# Table of surface energy, electron affinity, ionisation energy and minimum direct gap for films with (110) faces

Here are 8 films with (110) faces with their surface energy, electron affinity, ionisation energy and minimum direct gap. The values were calculated with PBE, using PySCF.

```
crystal	crystal structure	film	surface energy (J/m²)	electron affinity (eV)	ionisation energy (eV)	minimum direct gap (eV)
PbS(110)	rock salt	4.2 Å	0.20	3.08	4.8	1.9
GaN(110)	zinc blende	6.4 Å	1.68	4.28	5.8	1.7
BP(110)	zinc blende	6.4 Å	1.97	5.10	5.8	1.6
AlAs(110)	zinc blende	18.2 Å	0.73	4.40	5.4	1.6
CsAu(110)	CsCl type	15.5 Å	0.13	2.53	3.8	1.3
PbSe(110)	rock salt	8.8 Å	0.27	3.60	4.7	1.2
HgTe(110)	zinc blende	7.0 Å	0.12	3.97	5.0	1.0
HfSiTe4(110)	Cmc2_1	7.6 Å	0.54	4.32	4.7	0.4
```

As a rough guide, the crystals whose ionisation energy is higher are mostly also the ones whose electron affinity is larger. The tendency does not hold for HgTe(110) and HfSiTe4(110). Although HgTe(110) has a higher ionisation energy (5.0 eV against 4.7 eV), its electron affinity (3.97 eV) is smaller than that of HfSiTe4(110) (4.32 eV).